**Densities of states near the Fermi level for crystals of space group P4/mmm**

The densities of states near the Fermi level of 11 crystals of space group P4/mmm in this table come from SCAN calculations in VASP. The crystal structures were relaxed beforehand with PBE. Mean atomic mass is fixed by the formula, so it is not a result of these calculations.

\begin{tabular}{lrr}
\hline
crystal & DOS within 0.2 eV of the Fermi level (states/eV per atom) & mean atomic mass (u) \\
\hline
GaH2F & 0.06 & 22.68 \\
Ba2NbPO6 & 0.06 & 49.45 \\
ZnPbH4 & 0.14 & 46.10 \\
Al4CuAg & 0.31 & 46.56 \\
ZrNbPb2O6 & 0.39 & 69.45 \\
ZrTiN2 & 0.41 & 41.78 \\
TiCoGe2 & 0.43 & 63.02 \\
TiTaAl2 & 0.59 & 70.70 \\
AlCu2Ru & 0.64 & 63.79 \\
La2ZnPd & 0.79 & 112.41 \\
Co2NiRu & 0.83 & 69.41 \\
\hline
\end{tabular}

ZrNbPb2O6 and Co2NiRu have nearly the same mean atomic mass, 69.45 u and 69.41 u, but their density of states near the Fermi level differs clearly: 0.39 states/eV per atom against 0.83 states/eV per atom. Crystals with a higher mean atomic mass mostly have a higher density of states near the Fermi level as well. The trend fails for Ba2NbPO6 against ZrTiN2. Mean atomic mass: 49.45 u and 41.78 u. Density of states near the Fermi level: 0.06 states/eV per atom and 0.41 states/eV per atom. So Ba2NbPO6 has the higher mean atomic mass, yet its density of states near the Fermi level is lower.